Films with (100) faces: maximum atomic spin moment, density of states near the Fermi level and work function

Each row gives maximum atomic spin moment, density of states near the Fermi level and work function for one of 8 films with (100) faces. The numbers were calculated with r2SCAN, using the unnamed code. The geometries come from an earlier relaxation with PBEsol.

```
crystal            crystal structure                     film  max. spin moment of an atom (μB)  DOS within 0.2 eV of the Fermi level (states/eV per atom)  work function (eV)
Ni5Pd(100)                      C2/m                    3.8 Å                              0.93                                                      1.044                 4.2
Fe2Ni(100)                      C2/m                   18.4 Å                              3.04                                                      0.681                 4.9
VO2(100)                      rutile                    4.5 Å                              0.82                                                      0.334                 5.7
YMnAl(100)                    P4/nmm                   10.5 Å                              3.21                                                      0.740                 3.6
FeNi(100)                         C2                    8.1 Å                              3.09                                                      0.645                 5.0
CoCu2(100)                      C2/m                   12.2 Å                              1.94                                                      0.612                 4.9
VMnO4(100)                      Cmmm                   12.6 Å                              2.67                                                      0.248                 6.6
Fe3Co4Ni6Cu2(100)                  –  11 Å, Cu at the surface                              2.98                                                      0.807                 4.8
```

VMnO4(100) has the largest work function here (6.6 eV). YMnAl(100) has the smallest (3.6 eV). In this table, the work function tends to drop as the density of states near the Fermi level rises. The tendency does not hold for Ni5Pd(100) compared with YMnAl(100). Ni5Pd(100) has the higher density of states near the Fermi level, 1.044 states/eV per atom against 0.740 states/eV per atom. Its work function of 4.2 eV is still larger than the 3.6 eV of YMnAl(100).